### Calculated values of maximum atomic spin moment, change in volume per atom and distance to the site's neighbours for point defects in crystals that contain oxygen

For 8 point defects in crystals that contain oxygen, the maximum atomic spin moment, change in volume per atom and distance to the site's neighbours were calculated with PBEsol, using VASP, and are given in the following table.

```json
[
  {"crystal": "Co3O4", "crystal structure": "Fd-3m", "defect": "Mg-doped, cell of 28 atoms", "max. spin moment of an atom (μB)": 2.2, "change in volume (%)": 0.993, "mean distance to neighbours (Å)": 1.945},
  {"crystal": "Sr2NiMoO6", "crystal structure": "I4/m", "defect": "8.33% N", "max. spin moment of an atom (μB)": 1.4, "change in volume (%)": -1.151, "mean distance to neighbours (Å)": 1.823},
  {"crystal": "Sc2ZnSnO6", "crystal structure": "R3", "defect": "V-doped, cell of 40 atoms", "max. spin moment of an atom (μB)": 0.9, "change in volume (%)": -1.478, "mean distance to neighbours (Å)": 1.955},
  {"crystal": "Ba2HfTiO6", "crystal structure": "Fm-3m", "defect": "V-doped, cell of 40 atoms", "max. spin moment of an atom (μB)": 0.9, "change in volume (%)": -0.570, "mean distance to neighbours (Å)": 1.955},
  {"crystal": "LiNbO3", "crystal structure": "R3c", "defect": "12.5% K", "max. spin moment of an atom (μB)": 0.6, "change in volume (%)": 4.038, "mean distance to neighbours (Å)": 2.506},
  {"crystal": "La2O3", "crystal structure": "P-3m1", "defect": "Ti-doped, cell of 45 atoms", "max. spin moment of an atom (μB)": 0.5, "change in volume (%)": -0.378, "mean distance to neighbours (Å)": 2.513},
  {"crystal": "Y2TaNbO8", "crystal structure": "P2", "defect": "12.5% N", "max. spin moment of an atom (μB)": 0.4, "change in volume (%)": 1.603, "mean distance to neighbours (Å)": 1.967},
  {"crystal": "Zn2PHO5", "crystal structure": "P-1", "defect": "12.5% Sb", "max. spin moment of an atom (μB)": 0.3, "change in volume (%)": 4.909, "mean distance to neighbours (Å)": 2.386}
]
```

A larger maximum atomic spin moment goes, as a rule, with a smaller distance to the site's neighbours. A counterexample is provided by LiNbO3 with 12.5% K and Y2TaNbO8 with 12.5% N. The maximum atomic spin moment is 0.6 μB for LiNbO3 with 12.5% K and 0.4 μB for Y2TaNbO8 with 12.5% N, so that of LiNbO3 with 12.5% K is larger. The distance to the site's neighbours is 2.506 Å for LiNbO3 with 12.5% K and 1.967 Å for Y2TaNbO8 with 12.5% N, so that of LiNbO3 with 12.5% K is larger. A further exception is Ti-doped La2O3, whose maximum atomic spin moment of 0.5 μB is larger than the 0.3 μB of Zn2PHO5 with 12.5% Sb, while its distance to the site's neighbours of 2.513 Å is larger than that of Zn2PHO5 with 12.5% Sb (2.386 Å). Of all crystals listed, Mg-doped Co3O4 has the largest maximum atomic spin moment (2.2 μB) and Zn2PHO5 with 12.5% Sb the smallest (0.3 μB).